# On the mean nearest-neighbour distance, bulk modulus, Debye temperature and formation energy of crystals that contain copper

In the table that follows, 15 crystals that contain copper are listed together with their mean nearest-neighbour distance, bulk modulus, Debye temperature and formation energy. These values were not measured but calculated, with SevenNet-0 in SevenNet.

```
crystal              mean nearest-neighbour distance (Å)  bulk modulus (GPa)  elastic Debye temperature (K)  formation energy (eV/atom)
K2Na3CuSb2 (R3m)                                    3.00                16.1                            153                       −0.38
CuAg6Pd5Sn4 (Fmm2)                                  2.84               100.5                            162                       −0.23
NiCuPdSb (Pmmm)                                     2.67               133.8                            187                       −0.19
Ga2CuAgSe4 (I-4)                                    2.48                52.3                            203                       −0.47
InCuAgIr (Pmmm)                                     2.77               134.2                            206                        0.08
TiAl8CoCu2 (P422)                                   2.51                98.7                            237                       −0.27
AlCuSe2 (Pmn2_1)                                    2.37                56.1                            250                       −0.58
Ti2CuMo9 (C2/m)                                     2.69               215.9                            256                       −0.10
Fe2Co3Cu2Pt7 (P4mm)                                 2.65               190.8                            273                       −0.13
Cd3Cu4O7 (Imm2)                                     2.03                88.9                            273                       −0.69
Cu5Pt3 (P2/m)                                       2.61               182.9                            288                       −0.16
Co3NiCu2 (C2/m)                                     2.48               179.0                            362                        0.11
Cu4SiSnO8 (C2/m)                                    1.91               134.9                            373                       −1.16
FeNi2Cu (P2/m)                                      2.45               175.5                            391                        0.04
Mg5CuO6 (Cm)                                        2.03               121.5                            521                       −2.29
```

Of all the crystals listed, Mg5CuO6 had the highest Debye temperature and K2Na3CuSb2 the lowest. Where the mean nearest-neighbour distance was larger, the Debye temperature was mostly lower.

This did not hold for Ti2CuMo9 and Ga2CuAgSe4. The mean nearest-neighbour distance of Ti2CuMo9 was larger (2.69 Å against 2.48 Å), while its Debye temperature was higher (256 K against 203 K). The mean Debye temperature was 389 K for the 3 crystals that contain oxygen and 247 K for the others. Although Ga2CuAgSe4 and FeNi2Cu hardly differed in mean nearest-neighbour distance (2.48 Å against 2.45 Å), they differed clearly in Debye temperature, which was 203 K for Ga2CuAgSe4 and 391 K for FeNi2Cu.